The table below lists the density of states near the Fermi level and work function of 9 films with (110) faces. All values were calculated with r2SCAN in GPAW. The calculations start from structures that were relaxed earlier with PBEsol.

```
crystal,crystal structure,film,DOS within 0.2 eV of the Fermi level (states/eV per atom),work function (eV)
Ta(110),bcc,13.9 Å,1.2,4.84
AlPt(110),P2_13,3.4 Å,0.6,4.60
NbC(110),zinc blende,10.2 Å,0.4,3.87
Ti4CuAg(110),P4/mmm,8.2 Å,1.3,4.00
Hf2Pd(110),I4/mmm,11.5 Å,0.7,3.99
Cs(110),fcc,16.1 Å,1.2,1.95
YAuPb(110),half-Heusler,7.1 Å,0.9,4.10
Si2C(110),Imma,11.3 Å,0.2,4.77
AlRu(110),CsCl type,6.3 Å,0.8,4.74
```

In this table, the density of states near the Fermi level and the work function show no clear relation to each other.